## Band gaps for crystals that contain gallium

The table below lists the band gaps of 14 crystals that contain gallium, calculated at the PBE level with Quantum ESPRESSO. All structures were first relaxed at the PBEsol level. Unlike the other columns, the mean atomic mass is fixed by the formula and not calculated.

<table>
<tr><th>crystal</th><th>band gap (eV)</th><th>mean atomic mass (u)</th></tr>
<tr><td>YAl2Ga2InP6 (Cm)</td><td>1.28</td><td>49</td></tr>
<tr><td>GaIn3As3P (Pmm2)</td><td>0.00</td><td>84</td></tr>
<tr><td>Al2GaInSb4 (Pmm2)</td><td>0.51</td><td>91</td></tr>
<tr><td>Sc2GaN3 (P3m1)</td><td>2.34</td><td>34</td></tr>
<tr><td>YScGaN3 (Imm2)</td><td>0.96</td><td>41</td></tr>
<tr><td>LaGaO3 (R-3c)</td><td>3.78</td><td>51</td></tr>
<tr><td>Ga2InSb3 (I-4m2)</td><td>0.00</td><td>103</td></tr>
<tr><td>AlGaO3 (C2/m)</td><td>3.26</td><td>29</td></tr>
<tr><td>AlGa2P3 (I-4m2)</td><td>1.61</td><td>43</td></tr>
<tr><td>Zn3GaNi3Sb (Amm2)</td><td>0.00</td><td>70</td></tr>
<tr><td>GaAuTeS (Aem2)</td><td>0.00</td><td>107</td></tr>
<tr><td>GaInO3 (R3c)</td><td>1.78</td><td>47</td></tr>
<tr><td>LuGaN2 (R-3m)</td><td>1.88</td><td>68</td></tr>
<tr><td>Al2Ga3InSb6 (P31m)</td><td>0.00</td><td>92</td></tr>
</table>

Averaged over the 3 crystals that contain oxygen, the band gap is 2.94 eV. For the others the mean is 0.78 eV. On the whole, crystals with a higher mean atomic mass have a smaller band gap. Compare LaGaO3 with YScGaN3: mean atomic mass 51 u against 41 u, band gap 3.78 eV against 0.96 eV. Here the higher mean atomic mass comes with a larger band gap, contrary to the tendency.